### Calculated electron affinity and surface energy of films that contain indium

For 13 films that contain indium, we calculated the electron affinity and surface energy with PBEsol, using Quantum ESPRESSO. The results are collected in the table below.

| crystal | crystal structure | film | electron affinity (eV) | surface energy (J/m²) |
|---|---|---|---|---|
| GaInP2(11-20) | R3m | 8.0 Å | 4.062 | 0.70 |
| GaIn2As3(010) | Imm2 | 12.6 Å | 4.279 | 0.57 |
| Al3In2As2P3(11-20) | R3m | 8.1 Å | 4.198 | 0.75 |
| GaInN2(11-20) | P3m1 | 8.4 Å | 4.687 | 1.39 |
| In5SbP4(11-20) | R3m | 4.2 Å | 3.662 | 0.48 |
| Sc2AlIn2N5(010) | Imm2 | 4.5 Å | 3.258 | 0.97 |
| AlGa3InAs5(010) | Imm2 | 8.1 Å | 4.072 | 0.66 |
| In2Se3(110) | Imm2 | 11.6 Å | 4.724 | 0.37 |
| Al2In3As5(100) | Imm2 | 8.4 Å | 4.009 | 0.62 |
| In3SbP2(010) | Imm2 | 12.9 Å | 4.154 | 0.67 |
| In5As2P3(11-20) | R3m | 8.4 Å | 4.013 | 0.60 |
| Ti2InN3(10-10) | P-3m1 | 5.3 Å | 4.686 | 1.65 |
| LiInF4(010) | Pbcn | 5.9 Å | 4.593 | 0.41 |

At the top end of the electron affinity values sits In2Se3(110) with 4.724 eV. At the bottom end is Sc2AlIn2N5(010) with 3.258 eV. In this table, the electron affinity shows no clear dependence on the surface energy. Splitting the table, we find a mean electron affinity of 3.884 eV for the 4 crystals that contain aluminium and of 4.318 eV for all others.